**Table of net spin moments per atom for crystals of space group R-3m**

Below are the net spin moments per atom of 13 crystals of space group R-3m. These were computed, not measured. We used r2SCAN as run in VASP. The geometries came from an earlier relaxation with PBE+U. We did not calculate the mean atomic mass. We read it off the chemical formula.

```
crystal	net moment per atom (μB)	mean atomic mass (u)
Li5MnCr4O10	0.80	22.88
LiMn3CoO8	0.69	27.59
Ba6Cr2W3O18	0.00	60.95
NiAg2Se2O6	0.00	48.03
Zn2Co3NiO8	0.07	35.30
Zn2CrNi3O8	0.43	34.77
Cs4Mn3ZnF12	0.25	49.49
Co3Cu4SbO8	0.16	42.55
Li4NbNi3O8	0.31	26.55
Cs4MnPd3F12	0.15	56.69
Cs2NaCr3F12	0.50	37.38
Cs2SrCo2F8	0.46	47.95
SrCr3NiO8	0.61	33.10
```

The mean atomic mass was almost equal for NiAg2Se2O6 (48.03 u) and Cs2SrCo2F8 (47.95 u). The net spin moment per atom was not: 0.00 μB and 0.46 μB. A higher mean atomic mass generally went with a smaller net spin moment per atom. This was a tendency, not a strict rule. The tendency failed for Cs4Mn3ZnF12 and Zn2Co3NiO8. Cs4Mn3ZnF12 had a higher mean atomic mass (49.49 u against 35.30 u). But its net spin moment per atom of 0.25 μB was larger than the 0.07 μB of Zn2Co3NiO8. The 3 crystals that contain lithium had a mean net spin moment per atom of 0.60 μB. The others averaged 0.26 μB.